**Crystals that contain strontium compared by c-axis Drude plasma energy, formation energy and volume per atom**

In this section we look at 6 crystals that contain strontium, whose c-axis Drude plasma energy, formation energy and volume per atom were calculated with PBE in VASP and are given in the table below.

| crystal | structure | c-axis Drude plasma energy (eV) | formation energy (eV/atom) | volume per atom (Å³) |
|---|---|---|---|---|
| SrCo2P2 | I4/mmm | 3.02 | −0.847 | 16.64 |
| SrCo2As2 | I4/mmm | 3.04 | −0.610 | 18.37 |
| SrPd2As2 | I4/mmm | 5.81 | −0.766 | 20.42 |
| SrAl4 | I4/mmm | 2.36 | −0.232 | 22.36 |
| SrAl2Si2 | P-3m1 | 1.04 | −0.300 | 22.79 |
| SrSi2 | CdI2 type | 2.55 | −0.362 | 23.68 |

The c-axis Drude plasma energy ranges from 1.04 eV for SrAl2Si2 up to 5.81 eV for SrPd2As2. We can see a general tendency here: where the formation energy is higher, the c-axis Drude plasma energy is mostly lower. SrCo2As2 is one case that doesn't fit. Its formation energy of −0.610 eV/atom is higher than the −0.847 eV/atom of SrCo2P2. Its c-axis Drude plasma energy of 3.04 eV is higher than the 3.02 eV of SrCo2P2.